The following minimum direct gaps of 10 crystals that contain selenium come from calculations I ran in GPAW with PBEsol+D3(BJ). The geometries come from a prior relaxation with PBE+D3(BJ). Unlike the other columns, the mean atomic mass is fixed by the formula.

<table>
<tr><th>crystal</th><th>structure</th><th>mean atomic mass (u)</th><th>minimum direct gap (eV)</th></tr>
<tr><td>Bi2Sb2Te3Se3</td><td>Pm</td><td>128.12</td><td>0.22</td></tr>
<tr><td>BiSb3Te3Se3</td><td>Cm</td><td>119.40</td><td>0.16</td></tr>
<tr><td>GaIn3TeSe3</td><td>Cm</td><td>97.34</td><td>0.24</td></tr>
<tr><td>SbSeBr</td><td>Pnma</td><td>93.55</td><td>1.37</td></tr>
<tr><td>Ga3In9TeSe6S5</td><td>P31m</td><td>83.51</td><td>0.49</td></tr>
<tr><td>GeAsSe</td><td>Pnna</td><td>75.51</td><td>1.27</td></tr>
<tr><td>Sn4Se3S5</td><td>P3m1</td><td>72.67</td><td>0.87</td></tr>
<tr><td>Ga2SeS</td><td>P-3m1</td><td>62.62</td><td>1.10</td></tr>
<tr><td>SiSe2</td><td>CdI2 type</td><td>62.01</td><td>1.17</td></tr>
<tr><td>SiSe2</td><td>Ibam</td><td>62.01</td><td>1.65</td></tr>
</table>

On the whole, the minimum direct gap falls as the mean atomic mass rises, though not for every pair. SbSeBr and Sn4Se3S5 go against this: SbSeBr has the higher mean atomic mass of the two (93.55 u against 72.67 u), yet its minimum direct gap is larger (1.37 eV against 0.87 eV).

I find the largest value of minimum direct gap for SiSe2 (Ibam), 1.65 eV, and the smallest for BiSb3Te3Se3, 0.16 eV. Among the 4 entries that contain tellurium, the minimum direct gap averages 0.28 eV. The remaining crystals average 1.24 eV.

These results say nothing about whether each crystal can actually be made. Some of them exist only on paper.